Here we look at 9 point defects in crystals that contain platinum. Their density of states near the Fermi level and maximum atomic spin moment were calculated with r2SCAN, using VASP, and are given in the table. The structures we used were relaxed beforehand with a different method, PBE.

```
crystal,crystal structure,defect,DOS within 0.4 eV of the Fermi level (states/eV per atom),max. spin moment of an atom (μB)
Ni3Pt,Cu3Au type,"C interstitial, cell of 33 atoms",1.1,0.870
Fe6NiPt,Fm-3m,"Pt vacancy, cell of 31 atoms",0.9,2.989
PtRu11,Pmm2,9.09% Fe,0.9,2.985
VPt3,Cu3Au type,"H interstitial, cell of 33 atoms",0.8,1.777
Fe3Ni3Pt2,P-4m2,16.7% Ga,0.7,3.229
Cu3Pt2Ir,P3m1,25% Ga,0.7,0.728
Fe3Co2Pt,P2/m,25% Ni,0.6,3.082
BaPtSb,P-6m2,"Fe-doped, cell of 24 atoms",0.5,3.091
MnPtSb,half-Heusler,"Pt vacancy, cell of 23 atoms",0.3,4.168
```

In general, the density of states near the Fermi level goes down as the maximum atomic spin moment goes up, although not in every case. This does not hold for the Pt vacancy in Fe6NiPt and Cu3Pt2Ir with 25% Ga, though: the maximum atomic spin moment of the Pt vacancy in Fe6NiPt is larger (2.989 μB compared with 0.728 μB), yet its density of states near the Fermi level is higher than that of Cu3Pt2Ir with 25% Ga (0.9 states/eV per atom compared with 0.7 states/eV per atom). The highest density of states near the Fermi level we found belongs to the C interstitial in Ni3Pt, at 1.1 states/eV per atom. The lowest belongs to the Pt vacancy in MnPtSb, at 0.3 states/eV per atom.